The table below gives the band gap and maximum atomic spin moment of 13 crystals that contain manganese, calculated with mBJ in VASP. The geometries were taken from an earlier relaxation with PBE. Unlike the other values, the mean atomic mass is fixed by the formula and was not calculated.

```
crystal           band gap (eV)  mean atomic mass (u)  max. spin moment of an atom (μB)
MnSiO4 (Cmmm)               1.1                    25                              2.56
MnGeO4 (Cmmm)               1.4                    32                              2.58
MnSnO4 (Cmmm)               1.5                    40                              2.61
Mn2O3 (Ia-3)                1.5                    32                              3.69
MgMn2Se3 (Cmcm)             1.4                    62                              4.29
RbMnCuS2 (I-4m2)            1.3                    54                              4.29
K4MnZnTe4 (I222)            2.3                    79                              4.32
K2MnTe2 (Ibam)              1.6                    78                              4.34
Mn3TeO6 (R-3)               1.4                    39                              4.55
TiMn2SnO6 (R3)              2.0                    37                              4.59
MnSnO3 (R-3)                1.6                    44                              4.61
LiMnPO4 (I-4)               4.6                    22                              4.63
LiMnPO4 (Fdd2)              3.9                    22                              4.66
```

Of the crystals listed, LiMnPO4 (Fdd2) has the largest maximum atomic spin moment (4.66 μB) and MnSiO4 the smallest maximum atomic spin moment (2.56 μB). There is a general tendency for a larger band gap to be accompanied by a larger maximum atomic spin moment.

One departure from the tendency involves MnSnO4 and MgMn2Se3. Although MnSnO4 has the larger band gap of the two, at 1.5 eV against 1.4 eV, its maximum atomic spin moment of 2.61 μB is smaller than the 4.29 μB of MgMn2Se3. Replacing one element by the next in its group raises the maximum atomic spin moment each time: MnSiO4 2.56 μB, MnGeO4 2.58 μB, MnSnO4 2.61 μB.